# The lattice parameter c and mean nearest-neighbour distance of crystals of space group P2_1/m that contain platinum

For 6 crystals of space group P2_1/m that contain platinum, the lattice parameter c and mean nearest-neighbour distance were calculated with PBE, using Quantum ESPRESSO. The table collects the results.

| crystal | c (Å) | mean nearest-neighbour distance (Å) |
|---|---|---|
| Pt2SiGe | 6.13 | 2.46 |
| NiPtGe2 | 6.10 | 2.42 |
| Ni2Pt | 6.37 | 2.54 |
| NiPtSiGe | 5.99 | 2.36 |
| PdPtSi2 | 6.04 | 2.44 |
| PtIrSi2 | 6.09 | 2.42 |

The largest lattice parameter c belongs to Ni2Pt (6.37 Å), the smallest lattice parameter c to NiPtSiGe (5.99 Å). As a rule, though not without exceptions, a larger lattice parameter c goes with a larger mean nearest-neighbour distance in this table. Compare NiPtGe2 with PdPtSi2: a larger lattice parameter c for NiPtGe2 (6.10 Å against 6.04 Å) comes with a smaller mean nearest-neighbour distance (2.42 Å against 2.44 Å).